Films with (10-10) faces: minimum direct gap, ionisation energy and electron affinity

The table lists minimum direct gap, ionisation energy and electron affinity for 7 films with (10-10) faces. All values were calculated with HSEsol in VASP. The calculations use structures relaxed beforehand with r2SCAN.

| crystal | crystal structure | film | minimum direct gap (eV) | ionisation energy (eV) | electron affinity (eV) |
|---|---|---|---|---|---|
| Na3P(10-10) | P6_3/mmc | 4.3 Å | 0.49 | 2.500 | 2.0 |
| KSnAs(10-10) | P6_3mc | 3.6 Å | 1.30 | 4.627 | 3.5 |
| MgZnSe2(10-10) | R-3m | 5.5 Å | 1.92 | 5.683 | 3.8 |
| Al2Ga3SbAs3N3(10-10) | P31m | 10.3 Å | 1.15 | 5.060 | 3.9 |
| InN(10-10) | wurtzite | 12.4 Å | 0.85 | 5.770 | 4.9 |
| LiGaPb2O6(10-10) | P-31m | 9.3 Å | 1.90 | 7.484 | 5.8 |
| Sn3N4(10-10) | P6_3/m | 7.6 Å | 0.87 | 6.537 | 6.1 |

The ionisation energy of LiGaPb2O6(10-10) is 7.484 eV, the highest here. The ionisation energy of Na3P(10-10) is 2.500 eV, the lowest here. The electron affinity follows the ionisation energy in most cases. A higher ionisation energy tends to mean a larger electron affinity. MgZnSe2(10-10) goes against this: its ionisation energy is higher than that of Al2Ga3SbAs3N3(10-10) (5.683 eV against 5.060 eV), yet its electron affinity is smaller (3.8 eV against 3.9 eV).